### Films that contain copper, calculated work function, surface energy and mean nearest-neighbour distance

For 14 films that contain copper, the work function, surface energy and mean nearest-neighbour distance were calculated with r2SCAN, using the unnamed plane-wave code. The values are given in the table below.

```
crystal,crystal structure,film,work function (eV),surface energy (J/m²),mean nearest-neighbour distance (Å)
CuSe(110),zinc blende,9.6 Å,5.9,0.482,2.3220
In4CuAg(100),I422,10.2 Å,4.1,0.589,2.7351
Cu3AuSn4(10-10),P-3m1,3.6 Å,4.5,0.646,2.5828
CuAu3(311),Cu3Au type,4.8 Å,5.1,1.085,2.5898
CoCuSn2(10-10),P-3m1,6.9 Å,4.4,1.123,2.4985
Cu2Ag3(101),P4/nmm,11.2 Å,4.2,1.234,2.6386
CoCuGe2(100),Pmn2_1,3.5 Å,4.8,1.244,2.3394
Al6Ni2CuPt(11-20),P3m1,6.1 Å,4.8,1.612,2.4219
CuPd(110),CsCl type,14.7 Å,5.0,1.633,2.5673
Cu5Ir(100),C2/m,6.3 Å,5.1,1.745,2.5369
Hf2CuPt(110),P4/mmm,7.0 Å,4.0,1.762,2.7624
Cu3Pd(311),Cu3Au type,6.6 Å,4.7,1.827,2.4945
GaCuO2(10-10),R-3m,6.0 Å,6.0,1.829,1.8297
V3Cu2(001),I4/mmm,20.6 Å,4.6,2.304,2.5268
```

For most entries, a larger work function is accompanied by a smaller mean nearest-neighbour distance. An exception is found in CuAu3(311) and CoCuSn2(10-10): CuAu3(311) has the larger work function of the two (5.1 eV against 4.4 eV), yet its mean nearest-neighbour distance is larger than that of CoCuSn2(10-10) (2.5898 Å against 2.4985 Å). The largest work function in the table is found for GaCuO2(10-10) (6.0 eV), the smallest for Hf2CuPt(110) (4.0 eV).